# Computed values for crystals of space group R3m: volume per atom, density and Poisson's ratio

Calculations with PET-MAD-S 1.6 in UPET 0.3.1 give the volume per atom, density and Poisson's ratio of the 7 crystals of space group R3m listed in the table below.

| crystal | volume per atom (Å³) | density (g/cm³) | Poisson's ratio |
|---|---|---|---|
| ZrTi2Ta2N5 | 10.5 | 9.751 | 0.2848 |
| AlIn6P7 | 24.9 | 4.437 | 0.2944 |
| Al7Sb2As4P | 24.3 | 3.717 | 0.2615 |
| Zr2Si3GeN8 | 10.4 | 5.147 | 0.3135 |
| Al3B2As2P3 | 17.8 | 3.228 | 0.2259 |
| InSiP | 23.7 | 4.055 | 0.2755 |
| Al7As6P | 22.6 | 3.518 | 0.2558 |

A higher density mostly goes together with a higher Poisson's ratio in this table, although some crystals depart from this. ZrTi2Ta2N5 is an exception: its density is higher than that of AlIn6P7 (9.751 g/cm³ against 4.437 g/cm³), yet its Poisson's ratio is lower, 0.2848 against 0.2944. The Poisson's ratio spans a range from 0.2259 for Al3B2As2P3 up to 0.3135 for Zr2Si3GeN8. Taking the 3 crystals that contain arsenic on their own, we find a mean Poisson's ratio of 0.2477. For the remaining crystals the mean is 0.2921. Whether all of these crystals can be made is not something a calculation of this kind can show, and some are known only on paper.